Each row of the table corresponds to one of 10 films with (11-20) faces and gives its work function, surface energy and density of states near the Fermi level. The values were calculated with PBEsol using VASP 6.6.1.

```
crystal         crystal structure    film  work function (eV)  surface energy (J/m²)  DOS within 0.2 eV of the Fermi level (states/eV per atom)
HfMoN2(11-20)               P-6m2   9.0 Å                2.95                   1.51                                                      0.546
Hf2CN(11-20)                 R-3m   8.1 Å                3.28                   3.46                                                      0.340
CdPb(11-20)                  R-3m  10.1 Å                3.92                   0.44                                                      0.529
NbN(11-20)              NiAs type   7.4 Å                4.00                   2.94                                                      0.520
TaNb3C4(11-20)               R-3m   4.7 Å                4.11                   3.56                                                      0.591
YSi2(11-20)                P6/mmm   4.1 Å                4.36                   1.09                                                      0.834
AlNi(11-20)                  R-3m   6.8 Å                4.40                   1.94                                                      0.670
ZrAs(11-20)              P6_3/mmc   3.8 Å                4.62                   1.29                                                      0.542
Co2AsI(11-20)               P-6m2   9.0 Å                4.62                   0.62                                                      1.037
CoPt(11-20)               WC type   5.4 Å                5.05                   2.43                                                      1.470
```

Across the table, crystals with a larger work function tend to have a higher density of states near the Fermi level as well, although the trend is not strict. One departure from this trend is NbN(11-20): its work function of 4.00 eV is larger than that of HfMoN2(11-20) (2.95 eV), yet its density of states near the Fermi level, 0.520 states/eV per atom, is lower than the 0.546 states/eV per atom of HfMoN2(11-20).